**Table of mean nearest-neighbour distance, electron affinity and ionisation energy for a set of films that contain silicon**

The table below lists the mean nearest-neighbour distance, electron affinity and ionisation energy of 9 films that contain silicon, as calculated with r2SCAN in VASP.

<table>
<tr><th>crystal</th><th>crystal structure</th><th>film</th><th>mean nearest-neighbour distance (Å)</th><th>electron affinity (eV)</th><th>ionisation energy (eV)</th></tr>
<tr><td>Ge2SiN4(010)</td><td>P2_1/m</td><td>4.5 Å</td><td>1.726</td><td>5.4</td><td>6.191</td></tr>
<tr><td>SiGeO4(001)</td><td>P-42_1m</td><td>16.7 Å</td><td>1.791</td><td>5.0</td><td>6.631</td></tr>
<tr><td>SiN2(110)</td><td>Pa-3</td><td>9.4 Å</td><td>1.599</td><td>4.8</td><td>5.808</td></tr>
<tr><td>ZrSiS(100)</td><td>P4/nmm</td><td>7.0 Å</td><td>2.522</td><td>4.7</td><td>4.894</td></tr>
<tr><td>Si2GeC(110)</td><td>I-42d</td><td>3.5 Å</td><td>1.920</td><td>4.3</td><td>5.136</td></tr>
<tr><td>SiO2(001)</td><td>P4_12_12</td><td>5.3 Å</td><td>1.563</td><td>4.2</td><td>8.261</td></tr>
<tr><td>La3SiI5(010)</td><td>P-1</td><td>8.7 Å</td><td>3.003</td><td>3.3</td><td>3.975</td></tr>
<tr><td>Si2N2O(110)</td><td>Cmc2_1</td><td>14.2 Å</td><td>1.652</td><td>2.6</td><td>6.930</td></tr>
<tr><td>K2PtSi2(11-20)</td><td>P-3m1</td><td>5.7 Å</td><td>2.606</td><td>2.5</td><td>2.986</td></tr>
</table>

The largest mean nearest-neighbour distance in the table belongs to La3SiI5(010) (3.003 Å), the smallest to SiO2(001) (1.563 Å). The table shows a tendency for the ionisation energy to decrease as the mean nearest-neighbour distance increases, though not without exceptions. This does not hold for SiGeO4(001) and SiN2(110). The mean nearest-neighbour distance is 1.791 Å for SiGeO4(001) and 1.599 Å for SiN2(110), while the ionisation energy is 6.631 eV and 5.808 eV, so the ionisation energy of SiGeO4(001) is higher.